Collected here are the maximum atomic spin moment and maximum gap near the Fermi level of 9 point defects in crystals that contain nitrogen. None of the values is taken from experiment, since each was obtained in a PBE+D3(BJ) calculation with SIESTA. As a preliminary step, the crystal structures had been relaxed with PBE, and these structures were then used unchanged.

```json
[
  {"crystal": "Li4ZnH3N3", "crystal structure": "Imm2", "defect": "8.33% C", "max. spin moment of an atom (μB)": 0.5, "max. gap near the Fermi level (eV)": 1.62},
  {"crystal": "Al4GaN5", "crystal structure": "C2/m", "defect": "N interstitial, cell of 31 atoms", "max. spin moment of an atom (μB)": 0.3, "max. gap near the Fermi level (eV)": 2.72},
  {"crystal": "GaN", "crystal structure": "wurtzite", "defect": "Ga vacancy, cell of 35 atoms", "max. spin moment of an atom (μB)": 0.6, "max. gap near the Fermi level (eV)": 1.11},
  {"crystal": "Al2Ga3InN6", "crystal structure": "P3m1", "defect": "Ga vacancy (site 2 of 3), cell of 35 atoms", "max. spin moment of an atom (μB)": 0.7, "max. gap near the Fermi level (eV)": 0.57},
  {"crystal": "GaAlN2", "crystal structure": "Cm", "defect": "Al vacancy (site 1 of 3), cell of 35 atoms", "max. spin moment of an atom (μB)": 0.6, "max. gap near the Fermi level (eV)": 1.94},
  {"crystal": "AlGaIn2N4", "crystal structure": "Pm", "defect": "Ga vacancy, cell of 31 atoms", "max. spin moment of an atom (μB)": 0.6, "max. gap near the Fermi level (eV)": 0.52},
  {"crystal": "Si2GeN4", "crystal structure": "Pm", "defect": "C-doped, cell of 28 atoms", "max. spin moment of an atom (μB)": 0.6, "max. gap near the Fermi level (eV)": 2.34},
  {"crystal": "AlGaInN3", "crystal structure": "P3m1", "defect": "N interstitial, cell of 37 atoms", "max. spin moment of an atom (μB)": 0.5, "max. gap near the Fermi level (eV)": 0.43},
  {"crystal": "B3PN2", "crystal structure": "Cm", "defect": "P vacancy (site 2 of 2), cell of 35 atoms", "max. spin moment of an atom (μB)": 0.3, "max. gap near the Fermi level (eV)": 0.26}
]
```

Comparing the maximum gap near the Fermi level with the maximum atomic spin moment, we find no consistent pattern in these data. The mean maximum gap near the Fermi level amounts to 0.51 eV among the 3 crystals that contain indium and to 1.67 eV among the remaining ones.